**Computed band gaps of crystals of four elements**

Calculated here with BLYP in VASP 6.6.1: band gaps of 8 crystals of four elements, one row per crystal. No relaxation was part of these runs. The structures had already been relaxed with r2SCAN. The mean atomic mass is not a calculated result but follows directly from the formula.

| crystal | structure | band gap (eV) | mean atomic mass (u) |
|---|---|---|---|
| AlGaIn2As4 | R3m | 0.0 | 78.3 |
| Tl6SiGeF14 | Cmmm | 3.6 | 72.4 |
| Mg2Hg4Se3S3 | P3m1 | 0.0 | 98.7 |
| Cd2Hg3Te3Se2 | Cm | 0.0 | 136.7 |
| Mg2Cd4Se3S3 | P3m1 | 1.0 | 69.3 |
| Mg2ZnCd3S6 | P2/m | 0.2 | 53.6 |
| Al2InBiAs2 | P3m1 | 0.0 | 87.9 |
| Mg2Zn4Se3S3 | P3m1 | 1.7 | 53.6 |

Set side by side, band gap and mean atomic mass mostly run against each other, a larger band gap going with a lower mean atomic mass. Not every pair follows the tendency. The band gap of Tl6SiGeF14 is larger than that of Mg2ZnCd3S6 (3.6 eV versus 0.2 eV), while its mean atomic mass of 72.4 u is higher than the 53.6 u of Mg2ZnCd3S6. As the varied element moves down its group (Mg2Zn4Se3S3 1.7 eV, Mg2Cd4Se3S3 1.0 eV, Mg2Hg4Se3S3 0.0 eV), the band gap drops at each step.

Some of these crystals exist only on paper, and the calculations here do not show which of them can be made.